### Refractive index at 193 nm, extinction coefficient at 193 nm and median optical transition energy of crystals that contain oxygen

The table below holds 16 crystals that contain oxygen. Its columns give the refractive index at 193 nm, extinction coefficient at 193 nm and median optical transition energy. The values come from calculations with r2SCAN (shifted to the HSE06 gap) in VASP.

| crystal | structure | refractive index at 193 nm | extinction coefficient at 193 nm | median optical transition energy (eV) |
|---|---|---|---|---|
| Bi2TeO6 | Cmce | 2.68 | 1.240 | 8.289 |
| HfPbO3 | cubic perovskite | 2.64 | 1.302 | 7.319 |
| CaNbVO6 | Cm | 2.62 | 0.792 | 8.102 |
| TaAlSn2O6 | Fm-3m | 2.49 | 2.850 | 6.335 |
| ZnGeO3 | R-3 | 2.17 | 0.251 | 12.170 |
| Ta2MoO8 | Cmm2 | 2.10 | 1.197 | 6.847 |
| SnPbO3 | cubic perovskite | 2.10 | 1.601 | 7.725 |
| Nb2MoO8 | Cmm2 | 2.08 | 1.537 | 6.653 |
| Sr2SiGeO6 | Pmma | 2.07 | 0.132 | 12.593 |
| ScAgO2 | R-3m | 2.05 | 1.048 | 7.198 |
| Sr2SiGeO6 | P4/mmm | 2.04 | 0.184 | 12.610 |
| ZnGa2In2CdO8 | Pm | 2.04 | 0.445 | 10.330 |
| BaHfSb2O8 | P-3m1 | 2.02 | 0.678 | 10.144 |
| BaHfP2O8 | P-3m1 | 1.95 | 0.028 | 13.301 |
| Li8GeSnO8 | Amm2 | 1.92 | 0.385 | 11.606 |
| V2MoO8 | Cmm2 | 1.74 | 1.324 | 6.001 |

Look at the extinction coefficient at 193 nm and the median optical transition energy side by side. Where the extinction coefficient at 193 nm is higher, the median optical transition energy is mostly lower. SnPbO3 and Ta2MoO8 do not fit the tendency. SnPbO3 has a higher extinction coefficient at 193 nm (1.601, against 1.197 for Ta2MoO8). Its median optical transition energy is higher all the same (7.725 eV, against 6.847 eV).